**Results for crystals that contain strontium: Grüneisen parameter and mean nearest-neighbour distance**

The table lists 12 crystals that contain strontium together with their Grüneisen parameter and mean nearest-neighbour distance. All values were calculated with PBEsol in VASP 6.6.1.

\begin{tabular}{lrr}
\hline
crystal & Grüneisen parameter at 300 K & mean nearest-neighbour distance (Å) \\
\hline
SrAg (P4/mmm) & 1.59 & 3.3298 \\
SrAs2O6 (P-31m) & 0.87 & 1.9271 \\
BaSr (CsCl type) & 0.93 & 4.1493 \\
SrMg (CsCl type) & 1.22 & 3.5782 \\
Sr5CaBi2N2 (I4/mmm) & 1.38 & 2.7468 \\
SrCd2Ge2 (I4/mmm) & 1.69 & 2.8027 \\
SrCa2SbN (P4/mmm) & 1.41 & 2.6493 \\
Sr2TeSe (P4/mmm) & 1.55 & 3.2124 \\
SrPd2As2 (Fmmm) & 2.21 & 2.6883 \\
SrLi (CsCl type) & 0.94 & 3.6262 \\
SrPbF4 (P4/mmm) & 2.00 & 2.5121 \\
SrBi3 (Cu3Au type) & 2.56 & 3.5265 \\
\hline
\end{tabular}

We find no clear trend connecting mean nearest-neighbour distance and Grüneisen parameter for these crystals. Although SrCa2SbN and SrPd2As2 agree closely in mean nearest-neighbour distance (2.6493 Å against 2.6883 Å), they differ clearly in Grüneisen parameter. The values are 1.41 and 2.21. For the Grüneisen parameter, the two ends of the range are SrBi3 and SrAs2O6. SrBi3 sits at the top with 2.56, and SrAs2O6 sits at the bottom with 0.87.